A table of crystals of three elements with their bulk modulus and density

In the table, 7 crystals of three elements appear with their bulk modulus and density. Each value was calculated with PBEsol in SIESTA 5.4.2.

```
crystal,structure,bulk modulus (GPa),density (g/cm³)
Na5Ag3Se4,P-43m,42,4.5
LiMgAs,half-Heusler,48,3.0
Cd2SnS3,P-3m1,76,5.7
ZnPbS2,R-3m,83,6.8
Cu3IO,Pm-3m,105,7.6
SrZnAu5,I-4m2,120,14.0
AlInO3,R32,194,5.9
```

The density was highest for SrZnAu5 and lowest for LiMgAs, with values of 14.0 g/cm³ and 3.0 g/cm³. As a rule, though not without exceptions, the crystals with the higher bulk modulus were also those with the higher density. For AlInO3 compared with Cu3IO, the tendency was reversed. The bulk modulus was 194 GPa against 105 GPa, while the density was 5.9 g/cm³ against 7.6 g/cm³, so AlInO3 had the higher bulk modulus and still the lower density.